**Formation energy and density in a set of crystals of space group Cmc2_1**

I used VASP with PBEsol to calculate the formation energy and density of 13 crystals of space group Cmc2_1, and the table lists the results.

```
crystal,formation energy (eV/atom),density (g/cm³)
SiSn2C3,0.43,6.1
In3Sb2As,-0.10,5.7
Ga4SbAs3,-0.23,5.4
AlIn2As3,-0.27,5.1
Si2Sb2O,-0.48,4.5
Pd4Si3Ge,-0.59,8.1
Li2La2Si2Sn,-0.61,5.0
Pt4Si3Ge,-0.68,12.8
K2Se3,-0.79,3.6
MgCo2O3,-1.32,4.8
Zn2CdO3,-1.33,6.1
Mg3Sn2O7,-2.25,5.3
Mg3Hf2O7,-3.16,6.7
```

In this table, the formation energy and the density show no clear relation to each other. Of the crystals in the table, SiSn2C3 has the highest formation energy (0.43 eV/atom) and Mg3Hf2O7 the lowest (-3.16 eV/atom).